Below are the Fermi velocity, c-axis Drude plasma energy and density of 13 crystals that contain tantalum, all calculated with PBEsol in VASP.

```
crystal   structure  mean Fermi velocity (×10⁵ m/s)  c-axis Drude plasma energy (eV)  density (g/cm³)
TaVSi2        P-6m2                           2.835                             4.33            6.215
TaSiC2          R3m                           3.732                             3.90            7.950
ZrTaC2        P-4m2                           5.664                             4.49            8.274
TaNbC2          R3m                           5.414                             5.48            8.963
TaNbCN          R3m                           7.865                             4.71           11.489
HfTaN2          R3m                           5.178                             5.44           11.734
TaPd3        I4/mmm                           5.329                             4.03           13.912
Ta2Mo        I4/mmm                           5.074                             5.82           15.114
TaIrRuGe       P4mm                           5.728                             6.08           15.539
TaVW2        P4/mmm                           5.903                             7.84           16.116
TaWN           P3m1                           6.255                             8.01           16.565
TaW          P4/nmm                           7.234                             7.35           18.272
TaW3         P4/mmm                           7.730                             7.25           18.870
```

- Broadly speaking, a crystal with a higher density also has a higher c-axis Drude plasma energy, but the pattern is not strict.
- TaPd3 doesn't follow this. Its density is higher than that of TaNbC2 (13.912 g/cm³ against 8.963 g/cm³), yet its c-axis Drude plasma energy, 4.03 eV, is lower than the 5.48 eV of TaNbC2.
- On average, the c-axis Drude plasma energy is 7.61 eV for the 4 crystals that contain tungsten and 4.92 eV for the others.
- Looking at c-axis Drude plasma energy, TaWN comes out highest at 8.01 eV and TaSiC2 lowest at 3.90 eV.